### Point defects in crystals that contain platinum: change in volume per atom and distance to the site's neighbours

Using the unnamed code at the PBE+D3(BJ) level, we calculated the change in volume per atom and distance to the site's neighbours of 11 point defects in crystals that contain platinum. The values are listed below.

| crystal | crystal structure | defect | change in volume (%) | mean distance to neighbours (Å) |
|---|---|---|---|---|
| PtS2 | CdI2 type | P-doped, −0.8% biaxial strain in the (0001) plane, cell of 27 atoms | -3.411 | 2.3906 |
| PtTe2 | CdI2 type | I-doped, cell of 27 atoms | 1.133 | 2.8178 |
| PtSnS4 | P-3m1 | 11.1% In, +2% biaxial strain in the (0001) plane | -0.191 | 2.6190 |
| PtSeS | P3m1 | 25% Cl | 3.706 | 2.5846 |
| Pt4TeSe6S | P3m1 | Cl-doped, cell of 48 atoms | 0.276 | 2.5891 |
| Pt2TeSe2S | Pm | As-doped, cell of 24 atoms | -0.232 | 2.5440 |
| Pt2Se3S | P3m1 | Te-doped, cell of 24 atoms | 1.623 | 2.6324 |
| Pt3Se4S2 | P3m1 | Sb-doped, cell of 36 atoms | 1.818 | 2.6408 |
| PtSnSeS3 | P3m1 | 11.1% Sb, −0.8% biaxial strain in the (0001) plane | 0.177 | 2.5718 |
| PtTeSe | P3m1 | 25% P | -2.621 | 2.4559 |
| TaPt3Se6S2 | Pm | Sb-doped, cell of 36 atoms | 0.220 | 2.7342 |

Of the crystals in the table, PtSeS with 25% Cl has the largest change in volume per atom (3.706 %) and P-doped PtS2 the smallest change in volume per atom (-3.411 %). If the crystals are compared in pairs, the one with the larger distance to the site's neighbours usually also has the larger change in volume per atom. The trend does not hold everywhere. Compare Sb-doped TaPt3Se6S2 and PtSeS with 25% Cl, with a distance to the site's neighbours of 2.7342 Å and 2.5846 Å respectively. Although Sb-doped TaPt3Se6S2 has the larger distance to the site's neighbours, its change in volume per atom of 0.220 % is smaller than the 3.706 % found for PtSeS with 25% Cl.